This table holds calculated distance to the site's neighbours and change in volume per atom for 7 yttrium-doped crystals, obtained with PBE in GPAW.

| crystal | crystal structure | defect | mean distance to neighbours (Å) | change in volume (%) |
|---|---|---|---|---|
| BaTi2As2O | P4/mmm | Y-doped, cell of 24 atoms | 3.78 | -4.436 |
| BaSrZn2Ge2 | P-6m2 | Y-doped, cell of 24 atoms | 3.41 | -3.704 |
| LaCu5 | P6/mmm | Y-doped, cell of 36 atoms | 3.17 | -1.090 |
| SrCaF4 | P4/mmm | Y-doped, cell of 24 atoms | 2.36 | 1.049 |
| CaF2 | fluorite | Y-doped, cell of 24 atoms | 2.35 | 1.507 |
| ScFe2 | cubic Laves | Y-doped, cell of 24 atoms | 2.97 | 1.655 |
| Zn5CdO6 | P3m1 | Y-doped, cell of 36 atoms | 2.18 | 2.718 |

Y-doped Zn5CdO6 had the largest change in volume per atom, 2.718 %, and Y-doped BaTi2As2O the smallest, -4.436 %. A larger change in volume per atom tended to go with a smaller distance to the site's neighbours. One exception was Y-doped ScFe2: its change in volume per atom was larger than that of Y-doped SrCaF4 (1.655 % against 1.049 %), yet its distance to the site's neighbours was larger (2.97 Å against 2.36 Å).